We calculated the distance to the site's neighbours and change in volume per atom for 10 fluorine-doped crystals, using PET-OMat-S in UPET, and collected the results in the table that follows.

| crystal | crystal structure | defect | mean distance to neighbours (Å) | change in volume (%) |
|---|---|---|---|---|
| NaNbO3 | R3c | F-doped, cell of 30 atoms | 2.28 | -0.5 |
| KNbO3 | Amm2 | F-doped, cell of 40 atoms | 2.28 | -0.3 |
| CaCO3 | R-3c | F-doped, cell of 40 atoms | 1.51 | 0.1 |
| TiO2 | Pnnm | F-doped, −1.5% biaxial strain in the (100) plane, cell of 48 atoms | 2.14 | 0.5 |
| HfTi3O8 | C222 | F-doped, cell of 36 atoms | 2.20 | 0.7 |
| VAg3O4 | C2/c | F-doped, cell of 32 atoms | 1.86 | 0.9 |
| WMoO6 | P4mm | F-doped, cell of 32 atoms | 2.06 | 1.1 |
| Si3GeO8 | Cmmm | F-doped, cell of 24 atoms | 2.01 | 1.6 |
| MgZn7O8 | Pm | F-doped, cell of 32 atoms | 2.20 | 1.9 |
| MgZnO2 | R-3m | F-doped, cell of 28 atoms | 2.30 | 3.7 |

In this table the change in volume per atom and the distance to the site's neighbours don't show any clear relation to each other. If you run down the column, F-doped MgZnO2 has the largest change in volume per atom at 3.7 %, and F-doped NaNbO3 has the smallest at -0.5 %.